## Table of maximum zone-centre phonon frequencies without LO shift for crystals of two elements

Here we give the maximum zone-centre phonon frequencies without LO shift of 14 crystals of two elements. The values come from PET-OMAD-S calculations in UPET. The mean atomic mass comes from the formula alone, not from the calculations.

| crystal | structure | mean atomic mass (u) | max. phonon at Γ, no LO shift (cm⁻¹) |
|---|---|---|---|
| SiSn | Pmma | 73.4 | 420.03 |
| MoN | P6_3/mmc | 55.0 | 618.15 |
| SiSn | I-4m2 | 73.4 | 414.25 |
| TiSe2 | P4_2/mnm | 68.6 | 326.61 |
| HfNb3 | P-6m2 | 114.3 | 216.38 |
| IrMo | Pmma | 144.1 | 233.11 |
| GaSb | Pa-3 | 95.7 | 198.85 |
| Sc2O3 | R-3c | 27.6 | 634.47 |
| GaP | wurtzite | 50.3 | 355.24 |
| NbO2 | rutile | 41.6 | 650.17 |
| GaCo | CsCl type | 64.3 | 237.37 |
| Ti2O | CdI2 type | 37.2 | 514.22 |
| ZnO | P4_2/mnm | 40.7 | 566.89 |
| TiO2 | P4_2/mnm | 26.6 | 779.17 |

Of all crystals here, TiO2 has the highest maximum zone-centre phonon frequency without LO shift. Its value is 779.17 cm⁻¹. The lowest maximum zone-centre phonon frequency without LO shift belongs to GaSb, with 198.85 cm⁻¹. As a rule, the maximum zone-centre phonon frequency without LO shift is lower where the mean atomic mass is higher. The rule does not always hold. Among the departures from this tendency is SiSn (Pmma). Its mean atomic mass of 73.4 u exceeds the 64.3 u of GaCo, whereas its maximum zone-centre phonon frequency without LO shift (420.03 cm⁻¹) is higher than the 237.37 cm⁻¹ found for GaCo. Compare MoN with Ti2O as well. Their mean atomic masses are 55.0 u and 37.2 u, so the mean atomic mass of MoN is higher. Their maximum zone-centre phonon frequencies without LO shift are 618.15 cm⁻¹ and 514.22 cm⁻¹. The maximum zone-centre phonon frequency without LO shift of MoN is thus higher, which again goes against the trend. Of the crystals here, 5 contain oxygen. For them the mean maximum zone-centre phonon frequency without LO shift is 628.98 cm⁻¹, against 335.55 cm⁻¹ for the others.